### Computed Debye temperature and Poisson's ratio for crystals that contain selenium

This entry collects 6 crystals that contain selenium. For each one I list the Debye temperature and Poisson's ratio, calculated in CP2K at the PBE level.

```
crystal	elastic Debye temperature (K)	Poisson's ratio
Ge3Se2S (P-3m1)	346.6	0.202
Zn2SeS (P3m1)	299.1	0.299
Cd3Se2S (I-4m2)	192.3	0.352
Cs2NiPd2Se4 (Fmmm)	107.0	0.354
Cd2SeS (P3m1)	195.3	0.356
Hg2SeS (P3m1)	151.4	0.360
```

I get the lowest Debye temperature for Cs2NiPd2Se4 (107.0 K) and the highest Debye temperature for Ge3Se2S (346.6 K). The Debye temperature and the Poisson's ratio tend to move in opposite directions in this table, although a few rows break the pattern. I note Cd2SeS as an exception. Against Cd3Se2S, it has the higher Debye temperature (195.3 K against 192.3 K), while its Poisson's ratio is higher (0.356 against 0.352). I followed one element down its group: Zn2SeS 299.1 K, Cd2SeS 195.3 K, Hg2SeS 151.4 K. The Debye temperature falls at every step.